### Table of lattice parameter a, formation energy and lattice parameter b for crystals of space group Pm that contain tin

Here we look at 6 crystals of space group Pm that contain tin. The table shows their lattice parameter a, formation energy and lattice parameter b. We calculated these values with optB88-vdW, using SIESTA 5.4.2. The average atomic mass is given for reference. It follows from the formula of each crystal.

```
crystal,a (Å),formation energy (eV/atom),mean atomic mass (u),b (Å)
W2Sn2Te7Se,7.58,0.00,131.44,3.7667
Ni2Pd4GeSn2,6.28,-0.30,94.79,3.9973
Ni2Pd4Ge2Sn,6.59,-0.35,89.67,3.6062
Sn4Se3S5,6.62,-0.49,72.67,3.8288
Zn2CdSnO4,5.56,-1.51,53.23,3.3595
GeSn2N4,8.36,0.11,52.30,3.3671
```

Which crystal has the highest formation energy? The answer is GeSn2N4, with 0.11 eV/atom. The lowest formation energy is found for Zn2CdSnO4, with -1.51 eV/atom. There is a tendency in the table. Crystals with a larger lattice parameter a generally show a higher formation energy. It holds for most crystals, but not necessarily for all. Take Sn4Se3S5 and Ni2Pd4GeSn2 as a counterexample. Their lattice parameter a values are 6.62 Å and 6.28 Å. Their formation energy values are -0.49 eV/atom and -0.30 eV/atom. So Sn4Se3S5 has the larger lattice parameter a, but its formation energy is lower. Let us compare averages. The 3 crystals that contain germanium have a mean formation energy of -0.18 eV/atom. The rest have a mean formation energy of -0.67 eV/atom.